For 13 crystals that contain silicon, the minimum direct gaps were calculated with G0W0@PBE, using VASP, and are listed in the table. Before these calculations, all structures were relaxed with r2SCAN. The column for mean atomic mass needs no calculation, since the formula determines it.

```json
[
  {"crystal": "OsSi (P2_13)", "mean atomic mass (u)": 109.16, "minimum direct gap (eV)": 0.913},
  {"crystal": "Hf3SiO8 (Immm)", "mean atomic mass (u)": 57.63, "minimum direct gap (eV)": 4.361},
  {"crystal": "In2SiGeO7 (Cm)", "mean atomic mass (u)": 40.21, "minimum direct gap (eV)": 4.361},
  {"crystal": "Ca3SiS (P3m1)", "mean atomic mass (u)": 36.08, "minimum direct gap (eV)": 1.675},
  {"crystal": "Si2GeC (I-42d)", "mean atomic mass (u)": 35.20, "minimum direct gap (eV)": 1.044},
  {"crystal": "HfSi3O8 (P2/m)", "mean atomic mass (u)": 32.56, "minimum direct gap (eV)": 3.882},
  {"crystal": "Si3SnO8 (C2/m)", "mean atomic mass (u)": 27.58, "minimum direct gap (eV)": 5.854},
  {"crystal": "SiGeO4 (F-43m)", "mean atomic mass (u)": 27.45, "minimum direct gap (eV)": 7.846},
  {"crystal": "Mg2Si (antifluorite)", "mean atomic mass (u)": 25.56, "minimum direct gap (eV)": 2.438},
  {"crystal": "TiSiC2 (P6_3mc)", "mean atomic mass (u)": 24.99, "minimum direct gap (eV)": 1.694},
  {"crystal": "Mg2SiGeO6 (Cm)", "mean atomic mass (u)": 24.53, "minimum direct gap (eV)": 6.482},
  {"crystal": "Si3GeO8 (C2)", "mean atomic mass (u)": 23.74, "minimum direct gap (eV)": 8.167},
  {"crystal": "Li2SiO3 (Cmc2_1)", "mean atomic mass (u)": 14.99, "minimum direct gap (eV)": 8.612}
]
```

In most cases, a crystal whose mean atomic mass is higher has a smaller minimum direct gap. Compare Hf3SiO8 with TiSiC2: the mean atomic mass is 57.63 u for Hf3SiO8 and 24.99 u for TiSiC2, so Hf3SiO8 has the higher mean atomic mass. Its minimum direct gap, however, is larger, 4.361 eV against 1.694 eV. In2SiGeO7 and Mg2Si also run against the tendency: In2SiGeO7 has the higher mean atomic mass (40.21 u against 25.56 u), yet its minimum direct gap is larger (4.361 eV against 2.438 eV). The 8 crystals that contain oxygen have a mean minimum direct gap of 6.196 eV, while the others have a mean of 1.553 eV.